A look at density of states near the Fermi level and work function in films with (001) faces

Calculations with revPBE, run in PySCF, supplied the density of states near the Fermi level and work function of the 10 films with (001) faces collected in the table below. The structures themselves were not optimized in this step but had already been relaxed with PBEsol.

```
crystal	crystal structure	film	DOS within 0.2 eV of the Fermi level (states/eV per atom)	work function (eV)
TaC(001)	rock salt	8.9 Å	0.305	3.4
LaAs(001)	rock salt	15.3 Å	0.074	3.5
Ta(001)	Pm-3n	5.9 Å	1.727	3.5
Y(001)	fcc	12.4 Å	1.893	2.6
SmS(001)	rock salt	5.7 Å	2.500	2.0
Hf2Ta3C5(001)	–	11 Å, Hf at the surface	0.312	3.1
W2MoSi6(001)	Fmmm	13.6 Å	0.401	4.3
TaSi2(001)	I4/mmm	12.2 Å	0.320	4.2
ScN(001)	rock salt	11.2 Å	0.015	3.4
Al4Cu(001)	Immm	7.0 Å	0.430	3.9
```

Comparing the work function with the density of states near the Fermi level reveals no obvious pattern among these crystals. The density of states near the Fermi level spans a range from 0.015 states/eV per atom for ScN(001) up to 2.500 states/eV per atom for SmS(001).